**Calculated elastic constant C11, volume per atom and elastic constant C12 for crystals that contain potassium**

The values below were calculated, not measured. They cover elastic constant C11, volume per atom and elastic constant C12 for 9 crystals that contain potassium and were obtained with PBE+D3(BJ) in SIESTA 5.4.2.

```
crystal    structure  C11 (GPa)  volume per atom (Å³)  C12 (GPa)
KCl        rock salt         52                30.835        6.1
KAgSnF6        F-43m         67                19.298       22.1
KSr2AsCl2      P-6m2         51                31.115       25.1
KBr        rock salt         45                34.947        4.6
KPb2PCl2       P-6m2         47                28.825       27.4
KAgSiF6        F-43m         83                16.010       30.5
K2MgH2F2      I4/mmm         81                15.744       17.9
KAgGeF6        F-43m         71                17.357       24.1
KSr2AsBr2      P-6m2         46                33.516       22.7
```

At the top of the range in volume per atom stood KBr with 34.947 Å³, and at the bottom K2MgH2F2 with 15.744 Å³. In most pairs of crystals, the one with the larger volume per atom had the lower elastic constant C11. KCl and KPb2PCl2 did not fit the tendency. KCl had the larger volume per atom, 30.835 Å³ against 28.825 Å³, and still the higher elastic constant C11, 52 GPa against 47 GPa. With one element moving down its group, as in KAgSiF6 16.010 Å³, KAgGeF6 17.357 Å³, KAgSnF6 19.298 Å³, the volume per atom rose every time. The 4 crystals that contain fluorine had a mean volume per atom of 17.102 Å³, the others one of 31.848 Å³.